The density, band gap and mean nearest-neighbour distance of crystals that contain calcium

We look at 11 crystals that contain calcium in this table. The columns hold the density, band gap and mean nearest-neighbour distance. Every value was calculated with SIESTA using vdW-DF.

| crystal | structure | density (g/cm³) | band gap (eV) | mean nearest-neighbour distance (Å) |
|---|---|---|---|---|
| CaHfAu8Sb4 | C2/m | 11.81 | 0.000 | 2.88 |
| CaHf2SnO6 | Amm2 | 6.91 | 3.365 | 2.10 |
| CaSnO3 | cubic perovskite | 4.87 | 0.623 | 2.24 |
| CaMoO3 | cubic perovskite | 4.79 | 0.000 | 2.16 |
| CaVO3 | cubic perovskite | 4.07 | 0.000 | 2.08 |
| CaTiO3 | cubic perovskite | 3.75 | 1.847 | 2.12 |
| Ca2ZrO4 | I4/mmm | 3.72 | 3.089 | 2.12 |
| CaZrSeC | P3m1 | 3.38 | 1.084 | 2.30 |
| CaVAsO6 | Cm | 3.21 | 2.193 | 1.81 |
| CaF2 | fluorite | 3.02 | 7.193 | 2.41 |
| CaF2 | Pmc2_1 | 2.91 | 6.186 | 2.30 |

Start with the extremes. CaHfAu8Sb4 has the largest mean nearest-neighbour distance in the table, at 2.88 Å. CaVAsO6 has the smallest, at 1.81 Å. Look at the density and mean nearest-neighbour distance columns side by side. No clear trend appears in this set.